What follows is a table of effective hole mass and mean nearest-neighbour distance for 15 crystals of four elements, computed with PBEsol in GPAW.

\begin{tabular}{lrrr}
\hline
crystal & structure & hole mass (mₑ) & mean nearest-neighbour distance (Å) \\
\hline
CsPbBrCl2 & Pmn2\_1 & 1.6 & 2.97 \\
Al2InSb2As & Imm2 & 0.1 & 2.61 \\
TaAg3Te2Se2 & Cmm2 & 0.4 & 2.57 \\
Ti2Pt2SiGe & R3m & 0.7 & 2.53 \\
AlGaSbAs & R3m & 0.1 & 2.51 \\
Mg3Zn2Hg3Se8 & Cmm2 & 0.2 & 2.51 \\
LuScAl2Se6 & P2\_1/c & 0.3 & 2.50 \\
Al2Ga3InAs6 & P31m & 0.1 & 2.47 \\
Zn4Te2SeS & Amm2 & 0.2 & 2.44 \\
GaCd2AgS4 & I-42m & 0.4 & 2.38 \\
TaCu3Se2S2 & Cmm2 & 0.6 & 2.35 \\
ZnBeTeS & Cm & 0.3 & 2.25 \\
Sc2BiIO4 & P4/mmm & 1.0 & 2.20 \\
ZrTiSn2O6 & P4/mmm & 0.3 & 2.13 \\
AlGa2InO6 & R3 & 1.6 & 1.95 \\
\hline
\end{tabular}

If you sort the crystals by mean nearest-neighbour distance, the effective hole mass jumps around without any clear trend. The mean nearest-neighbour distance is largest for CsPbBrCl2 (2.97 Å) and smallest for AlGa2InO6 (1.95 Å).